**Table of mean nearest-neighbour distance and minimum direct gap, films with (010) faces**

The table lists 7 films with (010) faces with their mean nearest-neighbour distance and minimum direct gap, calculated with PBEsol in VASP 6.6.1.

```json
[
  {"crystal": "TaVO5(010)", "crystal structure": "P2_1/m", "film": "5.6 Å", "mean nearest-neighbour distance (Å)": 1.7756, "minimum direct gap (eV)": 2.2},
  {"crystal": "AlGaInN3(010)", "crystal structure": "Cm", "film": "9.8 Å", "mean nearest-neighbour distance (Å)": 1.9110, "minimum direct gap (eV)": 1.2},
  {"crystal": "Ta2O5(010)", "crystal structure": "Cmmm", "film": "13.0 Å", "mean nearest-neighbour distance (Å)": 1.9298, "minimum direct gap (eV)": 1.9},
  {"crystal": "AlIn2N3(010)", "crystal structure": "Imm2", "film": "15.2 Å", "mean nearest-neighbour distance (Å)": 1.9721, "minimum direct gap (eV)": 0.7},
  {"crystal": "GaIn4AsP4(010)", "crystal structure": "Cm", "film": "4.1 Å", "mean nearest-neighbour distance (Å)": 2.4270, "minimum direct gap (eV)": 1.7},
  {"crystal": "Sb4Te5Se(010)", "crystal structure": "C2/m", "film": "4.2 Å", "mean nearest-neighbour distance (Å)": 2.7204, "minimum direct gap (eV)": 1.1},
  {"crystal": "PbCl2(010)", "crystal structure": "Pnma", "film": "6.7 Å", "mean nearest-neighbour distance (Å)": 2.7957, "minimum direct gap (eV)": 2.7}
]
```

The largest mean nearest-neighbour distance in the table is found for PbCl2(010) (2.7957 Å), the smallest for TaVO5(010) (1.7756 Å). The mean nearest-neighbour distance is of no clear help in judging the minimum direct gap for these crystals.